**Crystals that contain vanadium: volume per atom, Young's modulus and Poisson's ratio**

The table lists volume per atom, Young's modulus and Poisson's ratio for 11 crystals that contain vanadium. All values were calculated with SevenNet-l3i5 in SevenNet.

```json
[
  {"crystal": "Zr3HfV2Re6 (P3m1)", "volume per atom (Å³)": 17.35, "Young's modulus (GPa)": 31, "Poisson's ratio": 0.48},
  {"crystal": "ZrHf3V2Re6 (P3m1)", "volume per atom (Å³)": 17.23, "Young's modulus (GPa)": 30, "Poisson's ratio": 0.48},
  {"crystal": "TiV3CoPd3Si4 (Pm)", "volume per atom (Å³)": 13.87, "Young's modulus (GPa)": 154, "Poisson's ratio": 0.36},
  {"crystal": "V6AlP (Pm-3)", "volume per atom (Å³)": 12.95, "Young's modulus (GPa)": 134, "Poisson's ratio": 0.37},
  {"crystal": "ZrVN2 (P-3m1)", "volume per atom (Å³)": 10.82, "Young's modulus (GPa)": 271, "Poisson's ratio": 0.35},
  {"crystal": "Ta2NbV2C5 (Immm)", "volume per atom (Å³)": 10.57, "Young's modulus (GPa)": 400, "Poisson's ratio": 0.28},
  {"crystal": "Li2NbVO6 (R-3)", "volume per atom (Å³)": 10.32, "Young's modulus (GPa)": 197, "Poisson's ratio": 0.26},
  {"crystal": "VMnO4 (Cmmm)", "volume per atom (Å³)": 10.04, "Young's modulus (GPa)": 205, "Poisson's ratio": 0.34},
  {"crystal": "TiNbVN3 (Imm2)", "volume per atom (Å³)": 9.80, "Young's modulus (GPa)": 279, "Poisson's ratio": 0.35},
  {"crystal": "Nb2VB6 (R-3m)", "volume per atom (Å³)": 8.96, "Young's modulus (GPa)": 387, "Poisson's ratio": 0.28},
  {"crystal": "NbV2B6 (R-3m)", "volume per atom (Å³)": 8.47, "Young's modulus (GPa)": 384, "Poisson's ratio": 0.28}
]
```

The largest volume per atom in the table belongs to Zr3HfV2Re6. The smallest belongs to NbV2B6. There is a tendency here. A larger volume per atom mostly means a lower Young's modulus.

The tendency does not hold for Ta2NbV2C5 and TiNbVN3. The volume per atom is 10.57 Å³ for Ta2NbV2C5 and 9.80 Å³ for TiNbVN3. The Young's modulus is 400 GPa for Ta2NbV2C5 and 279 GPa for TiNbVN3, so higher for Ta2NbV2C5. Group the crystals. 3 of them contain zirconium, with a mean volume per atom of 15.13 Å³. The others give a mean of 10.62 Å³. Keep in mind that some of these crystals exist only on paper. The calculations do not show which ones can be made.